### Density of states near the Fermi level, distance to the site's neighbours and change in volume per atom of point defects in crystals that contain nitrogen

Using Quantum ESPRESSO with PBEsol, I obtained density of states near the Fermi level, distance to the site's neighbours and change in volume per atom for 11 point defects in crystals that contain nitrogen. These are listed in the table.

| crystal | crystal structure | defect | DOS within 0.4 eV of the Fermi level (states/eV per atom) | mean distance to neighbours (Å) | change in volume (%) |
|---|---|---|---|---|---|
| Hf6C5N | C2/m | 16.7% Zr | 0.2 | 2.3126 | 0.6 |
| ZrHfN2 | P4/mmm | H-doped, cell of 32 atoms | 0.3 | 2.2694 | −0.1 |
| ZrTiNO | R3m | 14.3% Nb | 0.4 | 2.2461 | 0.7 |
| Hf2Ti3N5 | C2/m | 25% Zr | 0.4 | 2.2195 | 0.3 |
| Zr2Ti3N5 | I4/mmm | 10% C | 0.4 | 2.2177 | 0.8 |
| Zr3HfN4 | Pm-3m | O-doped, cell of 32 atoms | 0.3 | 2.3538 | 0.1 |
| Al2InPN2 | P3m1 | Ge-doped, cell of 24 atoms | 0.2 | 2.3297 | 4.9 |
| WN | WC type | 25% Sb | 0.4 | 2.3613 | 10.6 |
| Ta3Mo3N4 | P4mm | 12.5% P | 0.4 | 2.6949 | 11.9 |
| La3InN | P4/mmm | 25% Bi, −1.2% biaxial strain in the (001) plane | 0.6 | 3.5630 | −0.1 |
| Ti2TaWN4 | P3m1 | 12.5% O | 0.4 | 2.2325 | 0.0 |

I see no clear relation between the change in volume per atom and the distance to the site's neighbours in this table.